Table of volume per atom, density and formation energy for crystals that contain tin

What follows are calculated volume per atom, density and formation energy for 12 crystals that contain tin. I did the calculations in UPET at the PET-MAD-S 1.6 level. Keep in mind that the mean atomic mass is not a computed result. It is fixed by the composition.

| crystal | structure | mean atomic mass (u) | volume per atom (Å³) | density (g/cm³) | formation energy (eV/atom) |
|---|---|---|---|---|---|
| Ba2SnAs2 | Cmc2_1 | 108.64 | 33.30 | 5.4 | -1.0862 |
| Zr5GaSn3 | P6_3/mcm | 98.00 | 21.46 | 7.6 | -0.7402 |
| Zr5Sn4 | P6_3/mcm | 103.44 | 22.31 | 7.7 | -0.6596 |
| CdSnTeSe | R3m | 109.42 | 27.85 | 6.5 | -0.4286 |
| SnS | NiAs type | 75.38 | 25.05 | 5.0 | -0.3574 |
| SnSe | CsCl type | 98.84 | 24.55 | 6.7 | -0.1171 |
| Zr3Ge4Sn | P3m1 | 85.36 | 26.85 | 5.3 | 0.0023 |
| Si4Ge3Sn | Pm | 56.12 | 22.70 | 4.1 | 0.0739 |
| Cu3Ag3Sn2 | R3m | 93.96 | 16.50 | 9.5 | 0.1031 |
| AlCuSn | Fmmm | 69.75 | 17.47 | 6.6 | 0.1188 |
| Si7Sn | Cmm2 | 39.41 | 23.02 | 2.8 | 0.1788 |
| GeSn | P2/c | 95.67 | 23.31 | 6.8 | 0.2870 |

Where the mean atomic mass is higher, the formation energy is mostly lower. One case that goes against this is GeSn and Si4Ge3Sn: GeSn has the higher mean atomic mass of the two (95.67 u against 56.12 u), yet its formation energy of 0.2870 eV/atom is higher than the 0.0739 eV/atom of Si4Ge3Sn. The formation energy ranges from -1.0862 eV/atom for Ba2SnAs2 up to 0.2870 eV/atom for GeSn. Take Zr5GaSn3 and SnSe: the mean atomic mass hardly differs (98.00 u against 98.84 u), while the formation energy goes from -0.7402 eV/atom to -0.1171 eV/atom.